To get a feel for how such data can be read, we start from a table of 18 crystals of space group R3m. Their bulk modulus, maximum zone-centre phonon frequency without LO shift, effective hole mass and elastic constant C44 were calculated with PBE in the unnamed code.

| crystal | bulk modulus (GPa) | max. phonon at Γ, no LO shift (cm⁻¹) | hole mass (mₑ) | C44 (GPa) |
|---|---|---|---|---|
| VAu3Se3S | 32.2 | 355.9 | 0.42 | 16.6 |
| Mg4TeSe3 | 41.4 | 313.2 | 0.51 | 12.8 |
| Hf4SeS7 | 41.9 | 319.5 | 0.50 | 26.7 |
| Mg2Zn3Te3Se2 | 42.9 | 306.8 | 0.28 | 16.4 |
| Be3CdTe2S2 | 60.2 | 584.7 | 0.36 | 28.8 |
| ZnBe3Te2S2 | 65.4 | 587.6 | 0.35 | 36.8 |
| MgZn4S5 | 65.8 | 381.3 | 0.47 | 23.9 |
| Al2Ga3As4P | 66.2 | 421.7 | 0.14 | 37.2 |
| Al2GaIn2P5 | 70.7 | 437.0 | 0.24 | 35.1 |
| ZnBe3Se3S | 73.8 | 552.1 | 0.40 | 41.4 |
| Si9Ge5 | 78.3 | 482.0 | 0.16 | 51.8 |
| Al5AsP4 | 79.4 | 459.0 | 0.36 | 40.1 |
| Al2CS | 88.0 | 717.6 | 0.48 | 42.3 |
| Ti2GaNi2P | 146.9 | 312.6 | 0.86 | 74.3 |
| MgAlInO4 | 154.9 | 682.9 | 2.71 | 69.9 |
| YSc2InN4 | 176.6 | 592.0 | 0.42 | 90.7 |
| YSc3GaN5 | 187.0 | 621.9 | 0.58 | 93.6 |
| Si4SnC5 | 188.1 | 907.4 | 0.61 | 125.3 |

Of all the crystals listed, Si4SnC5 has the highest elastic constant C44 (125.3 GPa) and Mg4TeSe3 the lowest (12.8 GPa). As a rule of thumb for this table, a higher elastic constant C44 mostly comes with a higher bulk modulus, even if not every pair of crystals follows it. We should not expect the rule to hold for every pair. For Be3CdTe2S2 and MgZn4S5, the elastic constant C44 values are 28.8 GPa and 23.9 GPa, so Be3CdTe2S2 has the higher one, but the bulk modulus values are 60.2 GPa and 65.8 GPa, and the bulk modulus of Be3CdTe2S2 is lower. Averaged over the 5 crystals that contain selenium, the elastic constant C44 is 22.8 GPa. For all the other crystals, the average is 57.7 GPa.